Crystals that contain copper: calculated volume per atom and density

The volume per atom and density in this table belong to 10 crystals that contain copper and result from calculations with PBEsol in VASP. The column with the mean atomic mass follows from the formula and does not depend on the calculations.

```json
[
  {"crystal": "AlCu3 (Fm-3m)", "volume per atom (Å³)": 12.03, "density (g/cm³)": 7.51, "mean atomic mass (u)": 54.41},
  {"crystal": "Cu3Pd (Cu3Au type)", "volume per atom (Å³)": 12.22, "density (g/cm³)": 10.09, "mean atomic mass (u)": 74.26},
  {"crystal": "Cu3N (ReO3 type)", "volume per atom (Å³)": 13.39, "density (g/cm³)": 6.34, "mean atomic mass (u)": 51.16},
  {"crystal": "Cu3Sn (Fm-3m)", "volume per atom (Å³)": 13.91, "density (g/cm³)": 9.23, "mean atomic mass (u)": 77.34},
  {"crystal": "SrCu2As2 (I4/mmm)", "volume per atom (Å³)": 18.54, "density (g/cm³)": 6.53, "mean atomic mass (u)": 72.91},
  {"crystal": "CuAgS2 (P3m1)", "volume per atom (Å³)": 18.95, "density (g/cm³)": 5.16, "mean atomic mass (u)": 58.88},
  {"crystal": "In3Cu (Cu3Au type)", "volume per atom (Å³)": 21.51, "density (g/cm³)": 7.87, "mean atomic mass (u)": 102.00},
  {"crystal": "CuI (rock salt)", "volume per atom (Å³)": 21.92, "density (g/cm³)": 7.21, "mean atomic mass (u)": 95.22},
  {"crystal": "Cu2Te (P6/mmm)", "volume per atom (Å³)": 21.92, "density (g/cm³)": 6.43, "mean atomic mass (u)": 84.90},
  {"crystal": "CuI (P6_3/mmc)", "volume per atom (Å³)": 27.72, "density (g/cm³)": 5.70, "mean atomic mass (u)": 95.22}
]
```

Of all entries, CuI (P6_3/mmc) shows the largest volume per atom (27.72 Å³) and AlCu3 the smallest (12.03 Å³). You can see a tendency for the volume per atom to be larger where the mean atomic mass is higher.

Cu3Pd does not fit this tendency: its mean atomic mass is higher than that of CuAgS2 (74.26 u against 58.88 u), yet its volume per atom is smaller, 12.22 Å³ against 18.95 Å³. The mean atomic mass is 74.26 u for Cu3Pd and 72.91 u for SrCu2As2, almost equal. The volume per atom, however, is 12.22 Å³ for Cu3Pd and 18.54 Å³ for SrCu2As2.